Minimum direct gaps for a set of crystals that contain germanium

Below are calculated minimum direct gaps for 9 crystals that contain germanium. The calculations used HSE06@PBE and ran in GPAW. The atom positions and cell shapes come from an earlier relaxation with rVV10. The mean atomic mass is simply worked out from the chemical formula, not from the calculations.

| crystal | structure | mean atomic mass (u) | minimum direct gap (eV) |
|---|---|---|---|
| GeTe | rock salt | 100 | 0.8 |
| Ge2Sn2TeSe2S | Pm | 88 | 1.0 |
| Ge3Sn5O8 | Cm | 59 | 2.2 |
| GeBiSb3S7 | P3m1 | 73 | 0.9 |
| Ge2SeS | Pmn2_1 | 64 | 1.7 |
| Ge2SeS | Amm2 | 64 | 1.3 |
| InGeBi3Te7 | P3m1 | 142 | 0.8 |
| Y2Ge2O5 | P-3m1 | 45 | 1.8 |
| HfCdGe2O5 | P3m1 | 57 | 1.5 |

Crystals with a higher mean atomic mass mostly have a smaller minimum direct gap. The rule is not strict, though. Not every crystal fits. Ge2Sn2TeSe2S has a higher mean atomic mass than GeBiSb3S7, 88 u against 73 u. Yet its minimum direct gap is larger, 1.0 eV against 0.9 eV. On average, the minimum direct gap is 1.8 eV for the 3 crystals that contain oxygen, and 1.1 eV for the others.